Values of ionisation energy, electron affinity and surface energy for films that contain indium

Values of ionisation energy, electron affinity and surface energy are given for 10 films that contain indium. They were obtained from r2SCAN calculations run in GPAW 26.7.0.

```
crystal          crystal structure   film  ionisation energy (eV)  electron affinity (eV)  surface energy (J/m²)
ScInN2(110)                 P4/mmm  6.8 Å                   3.827                   3.751                   1.14
InSb(110)              zinc blende  6.9 Å                   4.809                   4.359                   0.48
InCuTe2(110)                 I-42d  4.5 Å                   4.942                   3.738                   0.31
GaIn2SbAs2(010)                 Cm  6.4 Å                   5.010                   4.449                   0.56
InAlSb2(11-20)                P3m1  8.9 Å                   5.140                   3.835                   0.46
InN(10-10)                wurtzite  9.3 Å                   5.218                   4.759                   1.42
ScIn2N3(100)                Cmc2_1  5.3 Å                   5.277                   4.206                   1.59
AlInAsP(100)                Pmn2_1  4.1 Å                   5.830                   3.626                   0.63
LiInSe2(010)                Pna2_1  8.4 Å                   6.281                   3.951                   0.42
ZnIn2Se4(101)                I-42m  5.1 Å                   6.496                   4.801                   0.38
```

Extremes of surface energy: maximum 1.59 J/m² (ScIn2N3(100)), minimum 0.31 J/m² (InCuTe2(110)). No clear relation between ionisation energy and surface energy appears in this table. Pair with matching ionisation energy but differing surface energy: InAlSb2(11-20) (5.140 eV, 0.46 J/m²) and InN(10-10) (5.218 eV, 1.42 J/m²).